**Calculated formation energy, lattice parameter c and density, crystals of the NiAs type**

This table holds formation energy, lattice parameter c and density of 13 crystals of the NiAs type. None of it is measured. I calculated everything with r2SCAN in GPAW.

```
crystal  formation energy (eV/atom)  c (Å)  density (g/cm³)
BP                            0.866  5.085             3.36
InS                          -0.508  7.032             5.45
PtSb                         -0.430  5.537            12.58
NiSe                         -0.250  5.263             7.51
RuGe                         -0.155  6.024             9.39
WP                           -0.350  6.430            12.32
NiS                          -0.360  5.222             5.71
GaGe                          0.240  5.669             6.08
NiTe                         -0.158  5.283             8.52
AlAs                         -0.313  5.909             4.66
ZrSi                         -0.569  6.783             4.78
SrO                          -2.868  6.225             5.05
LiBi                         -0.193  5.394             7.66
```

In this table the density does not follow the formation energy in any clear way.